## Defect formation energy and maximum shift of a host atom of point defects in crystals that contain silver

Collected here are 16 point defects in crystals that contain silver together with their defect formation energy and maximum shift of a host atom, as calculated in the unnamed plane-wave code with PBE.

| crystal | crystal structure | defect | defect formation energy (eV) | max. shift of a host atom (Å) |
|---|---|---|---|---|
| LaAgO2 | P6_3/mmc | La-on-Ag antisite, cell of 32 atoms | −1.56 | 0.232 |
| Ta2Ag | Cmmm | Ta-on-Ag antisite, cell of 36 atoms | −1.09 | 0.105 |
| AgHF2 | R-3m | F interstitial, cell of 53 atoms | −0.96 | 0.648 |
| Li4CuAgBi2 | R3m | Li-on-Ag antisite, cell of 32 atoms | −0.68 | 0.125 |
| Li2MgZnAg4 | R-3m | Li-on-Mg antisite, cell of 32 atoms | 0.05 | 0.064 |
| GaInAg9Bi | P3m1 | Ag vacancy (next to 8 Ag, 1 Bi, 1 Ga and 2 In), cell of 35 atoms | 0.46 | 0.187 |
| AgBiAsI | R3m | I-on-Bi antisite, cell of 28 atoms | 0.54 | 0.865 |
| AgI | I-4m2 | Ag vacancy, +3% biaxial strain in the (001) plane, cell of 31 atoms | 0.65 | 0.082 |
| AlAg | Pmmn | H interstitial, −1.2% biaxial strain in the (010) plane, cell of 33 atoms | 0.87 | 0.191 |
| LiAg | P3m1 | Ag vacancy (site 2 of 2), cell of 35 atoms | 0.91 | 0.053 |
| AgBiP2Se6 | – | P-on-Se antisite (3-fold site), sheet, cell of 30 atoms | 1.12 | 0.458 |
| CuAg3I4 | P-43m | H interstitial, cell of 33 atoms | 1.36 | 1.232 |
| NaAgTe | P4/nmm | Te interstitial, cell of 25 atoms | 1.73 | 0.906 |
| Ni3Cu2AgSn2 | Cmmm | Sn vacancy (site 1 of 2), cell of 31 atoms | 1.79 | 0.386 |
| CrAgTe2 | R3m | Te vacancy (4-fold site), cell of 27 atoms | 2.33 | 0.202 |
| Ag | fcc | N interstitial, cell of 28 atoms | 3.44 | 0.126 |

At 1.232 Å, the maximum shift of a host atom of the H interstitial in CuAg3I4 is the largest in the table. At the other end stands the Ag vacancy in LiAg, whose maximum shift of a host atom of 0.053 Å is the smallest. In this table, the defect formation energy and the maximum shift of a host atom show no clear relation to each other. A mean maximum shift of a host atom of 0.726 Å belongs to the 3 crystals that contain iodine, and one of 0.283 Å to all the others.

All defects considered here are neutral, with energies given for atoms exchanged with the pure elements.